We consider 16 crystals that contain calcium. Their mean nearest-neighbour distance, band gap, longitudinal speed of sound and maximum zone-centre phonon frequency without LO shift were computed in the unnamed plane-wave code at the PBEsol level and are listed below.

| crystal | structure | mean nearest-neighbour distance (Å) | band gap (eV) | longitudinal speed of sound (km/s) | max. phonon at Γ, no LO shift (cm⁻¹) |
|---|---|---|---|---|---|
| CaZrAl2O6 | P4/mmm | 1.9656 | 1.8 | 9.063 | 826.33 |
| Ca3MnO4 | P4/mmm | 2.2499 | 0.3 | 7.612 | 544.42 |
| SrCaNb2O6 | Fm-3m | 2.1658 | 0.0 | 7.450 | 792.24 |
| Ca2Cr2O5 | P4/mmm | 2.0360 | 0.0 | 7.011 | 628.97 |
| Ca2ZnO3 | P-3m1 | 2.2738 | 3.1 | 6.628 | 517.31 |
| CaHfN2 | I4_1/amd | 2.2142 | 0.0 | 6.078 | 551.80 |
| Ca2Nb2O7 | C2/m | 1.9343 | 4.1 | 6.031 | 865.47 |
| SrCa2F6 | P-3m1 | 2.3491 | 7.0 | 5.973 | 392.21 |
| Ca6SiBiN2 | Fm-3m | 2.5942 | 0.0 | 5.667 | 412.78 |
| Ca6AuSiN2 | Fm-3m | 2.5765 | 0.0 | 5.493 | 411.69 |
| CaRu4Sn6 | I-42m | 2.6500 | 0.0 | 4.858 | 265.84 |
| Ca6PbBiN2 | Fm-3m | 2.6266 | 0.0 | 4.815 | 387.69 |
| SrCaCd4As4 | C2/m | 2.7653 | 0.2 | 3.990 | 188.60 |
| Ca2MgSe3 | Cc | 2.6551 | 2.9 | 3.882 | 268.68 |
| CaMg2ZnCd2Se6 | Cm | 2.5557 | 1.5 | 3.811 | 295.72 |
| CaLiBi | P4/nmm | 2.9971 | 0.7 | 3.510 | 356.19 |

The maximum zone-centre phonon frequency without LO shift spans a range from 188.60 cm⁻¹ for SrCaCd4As4 to 865.47 cm⁻¹ for Ca2Nb2O7. On the whole, the maximum zone-centre phonon frequency without LO shift is lower where the mean nearest-neighbour distance is larger. This is a tendency, not a law. Compare CaLiBi and CaRu4Sn6. The mean nearest-neighbour distance of CaLiBi is larger, at 2.9971 Å against 2.6500 Å. Yet its maximum zone-centre phonon frequency without LO shift is higher: 356.19 cm⁻¹ against 265.84 cm⁻¹. Of the crystals listed, 6 contain oxygen. Their mean maximum zone-centre phonon frequency without LO shift is 695.79 cm⁻¹. The mean for the remainder is 353.12 cm⁻¹.